For 14 crystals that contain niobium, the table gives the Young's modulus, elastic constant C33 and elastic constant C44 as calculated with MACE-MPA-0. The calculations were run in MACE.

```
crystal    structure  Young's modulus (GPa)  C33 (GPa)  C44 (GPa)
Nb2FeRu       P4/mmm                 119.16      241.8         54
TaNbAg2O6        R-3                 183.42      250.1         67
NbPdSi         P-62m                 202.09      254.9        129
ZrNbPb2O6       P4/m                 133.62      268.6         39
Nb8Sn         I4/mmm                  99.56      269.3         28
HfNbGe2O8        I-4                 232.53      284.8         73
Nb2BAs      P6_3/mmc                 272.16      318.8        142
NbCo2Cu       P4/mmm                 166.48      322.4        100
TiNbSiC       P4/mmm                 196.49      339.9         52
ZrTi3NbN5       I4mm                 317.91      423.2         91
TiTaNb2N4       R-3m                 299.66      423.5        151
Ta3Nb2VN6         P3                 222.72      442.0         74
NbV3C4        P4/mmm                 465.74      653.6        148
Nb4MoCN4        P3m1                 361.07      694.5         96
```

As a general tendency, the elastic constant C33 and the Young's modulus rise together: crystals whose elastic constant C33 is higher usually have a higher Young's modulus. One exception is Nb8Sn compared with TaNbAg2O6: its elastic constant C33 is higher, 269.3 GPa against 250.1 GPa, but its Young's modulus of 99.56 GPa is lower than the 183.42 GPa of TaNbAg2O6. Likewise, NbCo2Cu has a higher elastic constant C33 than NbPdSi (322.4 GPa and 254.9 GPa), while its Young's modulus is lower than that of NbPdSi (166.48 GPa and 202.09 GPa). Taken together, the 3 crystals in the table that contain carbon have a mean elastic constant C33 of 562.7 GPa. For the other crystals, the mean is 318.1 GPa. The highest elastic constant C33 in the table belongs to Nb4MoCN4 (694.5 GPa), and the lowest to Nb2FeRu (241.8 GPa).